**Minimum direct gaps: values for crystals that contain aluminium**

The following entries cover 14 crystals that contain aluminium. Their minimum direct gaps are calculated values, obtained with LDA in Quantum ESPRESSO. Before these calculations, the structures were relaxed with PBE. Mean atomic masses are derived from the formulae, not from the calculations.

| crystal | mean atomic mass (u) | minimum direct gap (eV) |
|---|---|---|
| AlBO3 (R-3c) | 17 | 5.764 |
| Al3PN2 (Cmc2_1) | 23 | 2.501 |
| Sc2AlN3 (P-3m1) | 26 | 1.763 |
| Al5InN6 (R3) | 28 | 2.801 |
| SrZrAl2O6 (I-42m) | 33 | 2.792 |
| LaScAl2O6 (P4/mmm) | 33 | 2.434 |
| BaTiAl2O6 (P4/mmm) | 34 | 0.842 |
| Al3BiO6 (Cm) | 39 | 1.632 |
| Sc2AlGaIn2N6 (Cm) | 42 | 1.622 |
| LaAlO3 (Imma) | 43 | 3.802 |
| Al4SbAsP2 (R3m) | 46 | 0.503 |
| AlInP2 (R3m) | 51 | 1.210 |
| AlInAsP (Pmm2) | 62 | 0.670 |
| AlGaSbP (R3m) | 62 | 0.173 |

A higher mean atomic mass generally goes with a smaller minimum direct gap in this table, with some exceptions. Compared with Sc2AlN3, LaAlO3 has the higher mean atomic mass (43 u against 26 u) and yet the larger minimum direct gap (3.802 eV against 1.763 eV). No crystal in the table exceeds the minimum direct gap of AlBO3, which is 5.764 eV, and none falls below that of AlGaSbP, which is 0.173 eV.